Formation energy and minimum direct gap across a set of crystals that contain tellurium

We calculated the formation energy and minimum direct gap of 10 crystals that contain tellurium with PBEsol, running the calculations in GPAW. The table gathers the results. Note the difference in origin: the mean atomic mass follows from the formula, not from the calculations.

| crystal | formation energy (eV/atom) | mean atomic mass (u) | minimum direct gap (eV) |
|---|---|---|---|
| K2TeBr3Cl3 (R3m) | −1.24 | 61.32 | 2.4 |
| LaInTeS (R3m) | −1.20 | 103.35 | 1.5 |
| KLiTe (P4/nmm) | −1.07 | 57.88 | 2.5 |
| Sc2GeTe2Se2 (I-4m2) | −0.99 | 82.24 | 0.4 |
| Zn10TeSe8S (Cm) | −0.64 | 72.26 | 0.9 |
| MgPbTeSe (P3m1) | −0.59 | 109.52 | 1.3 |
| Zn2TeSe (Pm) | −0.52 | 84.33 | 1.0 |
| Cd2TeSe (Pmc2_1) | −0.46 | 107.85 | 0.5 |
| Ge6Te5S (P1) | −0.12 | 92.15 | 0.6 |
| BiSbTe3 (Pnma) | −0.12 | 142.71 | 0.4 |

In this table, formation energy and minimum direct gap tend to pull against each other, with a higher formation energy in most cases pairing with a smaller minimum direct gap. The trend breaks for Zn2TeSe and Sc2GeTe2Se2: Zn2TeSe has a higher formation energy (−0.52 eV/atom, against −0.99 eV/atom for Sc2GeTe2Se2), but the minimum direct gap of Zn2TeSe is larger, at 1.0 eV against 0.4 eV.